For 9 point defects in crystals that contain oxygen, the table reports change in volume per atom and distance to the site's neighbours. All entries come from PET-OMat-S calculations run in UPET.

| crystal | crystal structure | defect | change in volume (%) | mean distance to neighbours (Å) |
|---|---|---|---|---|
| Ta3VO10 | Pm | 5% Cl | 3.10 | 2.5790 |
| CeO2 | fluorite | 25% N | 2.31 | 2.4061 |
| LaTiNO2 | I2_12_12_1 | 12.5% Cl | 7.51 | 2.3847 |
| LuYTa2O8 | P2 | Hf-doped, cell of 24 atoms | 0.62 | 2.1099 |
| BaSrTiSnO6 | I-4 | Ni-doped, cell of 40 atoms | 0.37 | 2.0429 |
| Ta2O5 | Cmmm | Ru-doped, cell of 28 atoms | -0.81 | 1.9683 |
| PbTiO3 | Cmm2 | N-doped, −2.4% biaxial strain in the (110) plane, cell of 40 atoms | 0.16 | 1.9403 |
| GdGa3O6 | Cm | 16.7% N | 1.57 | 1.9387 |
| ZrHf3O8 | P-42m | Ti-doped, cell of 24 atoms | -2.14 | 1.8847 |

In general, a larger change in volume per atom goes with a larger distance to the site's neighbours in this table. Consider GdGa3O6 with 16.7% N and Ni-doped BaSrTiSnO6. Although the change in volume per atom of GdGa3O6 with 16.7% N is larger (1.57 % against 0.37 %), its distance to the site's neighbours is smaller: 1.9387 Å against 2.0429 Å.